# Table of change in volume per atom and gap between filled and empty levels for point defects in crystals that contain oxygen

The table lists change in volume per atom and gap between filled and empty levels for 6 point defects in crystals that contain oxygen. I calculated every value with PBEsol, running VASP.

| crystal | crystal structure | defect | change in volume (%) | gap between filled and empty levels (eV) |
|---|---|---|---|---|
| ZrO2 | P4_2/nmc | Cl-doped, cell of 24 atoms | 7.57 | 0.081 |
| LiSiNO | Pca2_1 | Ag-doped, cell of 32 atoms | 3.22 | 3.465 |
| Cu2O | P4_2/nnm | F-doped, +0.8% biaxial strain in the (001) plane, cell of 24 atoms | 2.68 | 0.000 |
| K3AuO | Pm-3m | F-doped, cell of 35 atoms | −0.11 | 0.000 |
| YTaO4 | P2/c | H-doped, cell of 24 atoms | −0.33 | 0.296 |
| LiTaO3 | R3c | Ru-doped, cell of 40 atoms | −0.90 | 0.653 |

I can't see any clear relation between the gap between filled and empty levels and the change in volume per atom in this table.